**Computed electron affinity, ionisation energy and band gap for a set of films that contain oxygen**

The table below collects the calculated electron affinity, ionisation energy and band gap of 14 films that contain oxygen, obtained with PBE+D3(BJ) in SIESTA. Before these calculations, the structures were relaxed with another method, PBE.

```
crystal           crystal structure    film  electron affinity (eV)  ionisation energy (eV)  band gap (eV)
SiGeN2O(010)                     Cm   4.5 Å                    5.65                    6.20            0.6
AlGaCu2O4(11-20)              P-3m1   7.4 Å                    3.88                    4.85            1.0
SiGeO4(100)                    P2_1  13.2 Å                    5.79                    6.82            1.0
Mg2ZnCdO4(11-20)                R3m   7.8 Å                    4.33                    5.67            1.3
K4I2O(100)                   I4/mmm  10.7 Å                    1.27                    2.72            1.5
MgAlInO4(11-20)                 R3m   5.0 Å                    3.88                    5.49            1.6
MgGeO3(001)                    C2/c  10.3 Å                    4.37                    6.46            2.1
LaAgO2(11-20)              P6_3/mmc   5.8 Å                    1.47                    3.69            2.2
MgZnO2(100)                  Pmn2_1   5.0 Å                    3.18                    5.52            2.3
GeO2(100)                    rutile   4.5 Å                    5.95                    8.39            2.4
Mg3ZnO4(110)                 P4/mmm   8.5 Å                    2.26                    4.84            2.6
CdSO4(100)                   Pmn2_1  13.1 Å                    4.61                    7.33            2.7
Ga2O3(0001)                    R-3c   6.8 Å                    4.21                    7.05            2.8
LaLuO3(001)                    Pnma   8.7 Å                    1.68                    4.98            3.3
```

The electron affinity ranges from 1.27 eV for K4I2O(100) to 5.95 eV for GeO2(100). A higher ionisation energy is, for the most part, accompanied by a larger electron affinity. One exception is Ga2O3(0001): its ionisation energy is higher than that of SiGeN2O(010) (7.05 eV against 6.20 eV), yet its electron affinity, 4.21 eV, is smaller than that of SiGeN2O(010), 5.65 eV. A further exception is found for CdSO4(100) and SiGeO4(100). CdSO4(100) has the higher ionisation energy (7.33 eV against 6.82 eV), yet its electron affinity of 4.61 eV is smaller than the 5.79 eV of SiGeO4(100). The 4 crystals that contain germanium have a mean electron affinity of 5.44 eV, the others one of 3.08 eV.